# Maximum atomic spin moment, density of states near the Fermi level and degree of spin polarisation near the Fermi level across crystals that contain cobalt

We calculated maximum atomic spin moment, density of states near the Fermi level and degree of spin polarisation near the Fermi level for 8 crystals that contain cobalt with PBE, using FLEUR. The table gives the results. All structures had been relaxed with PBEsol before these calculations.

\begin{tabular}{lrrrr}
\hline
crystal & structure & max. spin moment of an atom (μB) & DOS within 0.2 eV of the Fermi level (states/eV per atom) & degree of spin polarisation (\%) \\
\hline
CoGe & P-3m1 & 1.872 & 0.8 & 44.37 \\
CoAu3 & Cu3Au type & 1.798 & 1.1 & 70.99 \\
Mn3Co2Ni & Cmmm & 3.089 & 0.8 & 62.95 \\
CoNi2PtB2 & Fmm2 & 0.858 & 0.6 & 8.01 \\
CoNiCu2 & P3m1 & 1.690 & 0.7 & 35.22 \\
Co5Ir3 & Cmm2 & 1.484 & 1.4 & 12.12 \\
Co2RhRu & Cmmm & 0.925 & 1.3 & 1.56 \\
FeCoPd2 & Heusler & 3.070 & 1.4 & 86.49 \\
\hline
\end{tabular}

Where the maximum atomic spin moment is larger, the degree of spin polarisation near the Fermi level is mostly higher as well. The trend does not hold for CoGe and CoAu3. With 1.872 μB against 1.798 μB, the maximum atomic spin moment of CoGe is larger, while its degree of spin polarisation near the Fermi level, 44.37 % against 70.99 %, is lower. The maximum atomic spin moment is largest for Mn3Co2Ni, at 3.089 μB, and smallest for CoNi2PtB2, at 0.858 μB.